# Volume per atom, density, band gap and minimum optical phonon frequency of crystals that contain sodium

Listed below are 8 crystals that contain sodium together with their volume per atom, density, band gap and minimum optical phonon frequency, as obtained from calculations with PBEsol in VASP.

| crystal | structure | volume per atom (Å³) | density (g/cm³) | band gap (eV) | min. optical phonon at Γ (cm⁻¹) |
|---|---|---|---|---|---|
| NaCo2AgO4 | C2/m | 9.82 | 6.609 | 0.395 | 50 |
| NaZn2TlF6 | Pmm2 | 13.40 | 5.849 | 3.700 | 57 |
| NaHf2BiO6 | P4/mmm | 13.41 | 8.481 | 1.981 | -156 |
| Na2Mg3P2S | P4/mmm | 18.75 | 2.356 | 0.000 | 91 |
| Na6PN | P-6m2 | 19.92 | 1.906 | 0.000 | -43 |
| NaBeSb | P6_3/mmc | 22.69 | 3.752 | 0.852 | 49 |
| KNa2Bi | Heusler | 30.11 | 4.054 | 0.000 | 81 |
| NaGaTe2 | I-42d | 33.08 | 4.365 | 1.422 | 29 |

As a rule, though not without exceptions, a higher density is accompanied by a larger band gap. A counterexample is provided by NaCo2AgO4 and NaGaTe2. The former has the higher density, 6.609 g/cm³ as opposed to 4.365 g/cm³, but the smaller band gap, 0.395 eV as opposed to 1.422 eV.

As is usual for PBEsol, the calculated band gaps are expected to be smaller than measured ones. The phonon frequencies are listed in the table, where imaginary values are reported as negative numbers. Any such value implies that the structure is unstable in this configuration.